**Results for films with (010) faces: minimum direct gap and ionisation energy**

For 13 films with (010) faces, the table gives the minimum direct gap and ionisation energy, all calculated in VASP at the r2SCAN level. Before these calculations, all structures had been relaxed with PBEsol.

```
crystal         crystal structure    film  minimum direct gap (eV)  ionisation energy (eV)
AlGaInSb3(010)                 Cm  19.9 Å                     0.86                   4.789
CsPbI3(010)                  Pnma   4.8 Å                     3.52                   6.235
PbF2(010)                    Pnma   7.7 Å                     4.94                   6.907
ZrHfO4(010)                  Pmmn   8.9 Å                     3.61                   5.304
ZrO2(010)                    Pnma   8.0 Å                     5.08                   7.572
ZnPbS2(010)                    Cm   3.7 Å                     2.94                   5.730
SiGeO4(010)                P2_1/c   8.7 Å                     3.59                   8.966
Sc3AlInN5(010)                 Cm   8.9 Å                     1.98                   4.185
ScAlN2(010)                  Pmmn   4.4 Å                     1.97                   3.989
YSc3InN5(010)                Imm2   6.9 Å                     1.24                   3.832
ZnGeN2(010)                P2_1/c  15.9 Å                     1.82                   6.050
Ga2HgSe2(010)                C2/m   9.3 Å                     1.21                   5.186
Cd3Se2S(010)                 Imm2   6.4 Å                     2.03                   5.976
```

The ionisation energy ranges from 3.832 eV for YSc3InN5(010) up to 8.966 eV for SiGeO4(010). On the whole, a higher ionisation energy goes along with a larger minimum direct gap in this table. Not every pair fits. The ionisation energy of ZnGeN2(010) is higher than that of ZrHfO4(010) (6.050 eV against 5.304 eV), and still the minimum direct gap of ZnGeN2(010) is smaller (1.82 eV against 3.61 eV). The 3 crystals that contain scandium have a mean ionisation energy of 4.002 eV, the others one of 6.271 eV.